## Point defects in crystals that contain oxygen, with calculated maximum shift of a host atom and defect formation energy

Using UPET 0.3.1 and PET-OMAD-S+D3(BJ), the maximum shift of a host atom and defect formation energy were calculated for 11 point defects in crystals that contain oxygen. The results are tabulated below.

\begin{tabular}{lrrrr}
\hline
crystal & crystal structure & defect & max. shift of a host atom (Å) & defect formation energy (eV) \\
\hline
HfTiO4 & P-42\_1m & Hf-on-Ti antisite, cell of 24 atoms & 0.1 & -1.2 \\
GeSnO4 & Cmmm & Li interstitial, cell of 25 atoms & 0.2 & -0.9 \\
ZrHf2TiO8 & Pmm2 & Zr-on-Hf antisite (site 1 of 2), cell of 24 atoms & 0.0 & 0.3 \\
Au2O3 & Fdd2 & O vacancy (2-fold site), cell of 29 atoms & 0.2 & 1.0 \\
SiO2 & P1 & O vacancy (site 6 of 8), cell of 23 atoms & 0.3 & 1.1 \\
Cu7AgO4 & P2/m & Cu interstitial, cell of 25 atoms & 1.4 & 1.1 \\
AlGa2InO6 & R3 & Ga-on-Al antisite, cell of 40 atoms & 0.1 & 2.9 \\
Ba3In2SeO5 & P4/mmm & Ba interstitial, cell of 34 atoms & 1.1 & 3.5 \\
ZrTi2Pb3O9 & Pm & Pb vacancy (8-fold site), cell of 29 atoms & 0.6 & 4.2 \\
CaH2CClO3 & C2/m & C interstitial, cell of 33 atoms & 0.8 & 4.3 \\
PbTiO3 & P4mm & Ti vacancy, cell of 29 atoms & 1.2 & 12.0 \\
\hline
\end{tabular}

- The maximum shift of a host atom is largest for the Cu interstitial in Cu7AgO4 and smallest for the Zr-on-Hf antisite in ZrHf2TiO8, with values of 1.4 Å and 0.0 Å respectively.
- A larger maximum shift of a host atom usually goes with a higher defect formation energy in this table.
- The Cu interstitial in Cu7AgO4 and the Pb vacancy in ZrTi2Pb3O9 run counter to this tendency. The Cu interstitial in Cu7AgO4 has the larger maximum shift of a host atom of the two, 1.4 Å against 0.6 Å, but a lower defect formation energy, 1.1 eV against 4.2 eV.

The defect energies are for neutral defects, with atoms exchanged with the pure elements.